Crystals of two elements: density of states near the Fermi level, maximum zone-centre phonon frequency without LO shift and maximum atomic spin moment

For 6 crystals of two elements, we calculated the density of states near the Fermi level, maximum zone-centre phonon frequency without LO shift and maximum atomic spin moment. The calculations used r2SCAN and were carried out in the unnamed plane-wave code. No calculation was needed for the mean atomic mass. The chemical formula fixes it.

| crystal | mean atomic mass (u) | DOS within 0.2 eV of the Fermi level (states/eV per atom) | max. phonon at Γ, no LO shift (cm⁻¹) | max. spin moment of an atom (μB) |
|---|---|---|---|---|
| NiPt (P4/mmm) | 126.9 | 1.00 | 235.7 | 0.96 |
| NdS (rock salt) | 88.2 | 1.15 | 253.0 | 3.31 |
| CoMo (P4/mmm) | 77.4 | 0.76 | 239.7 | 2.04 |
| CoCu (Amm2) | 61.2 | 0.66 | 275.0 | 1.94 |
| FeNi3 (Cu3Au type) | 58.0 | 0.59 | 291.9 | 3.19 |
| TiSi2 (fluorite) | 34.7 | 0.70 | 313.9 | 0.53 |

TiSi2 has the highest maximum zone-centre phonon frequency without LO shift in the table. The lowest belongs to NiPt. Crystals with a higher mean atomic mass tend to have a lower maximum zone-centre phonon frequency without LO shift. NdS and CoMo go against this tendency. NdS has the higher mean atomic mass, 88.2 u against 77.4 u. Yet its maximum zone-centre phonon frequency without LO shift is higher, 253.0 cm⁻¹ against 239.7 cm⁻¹.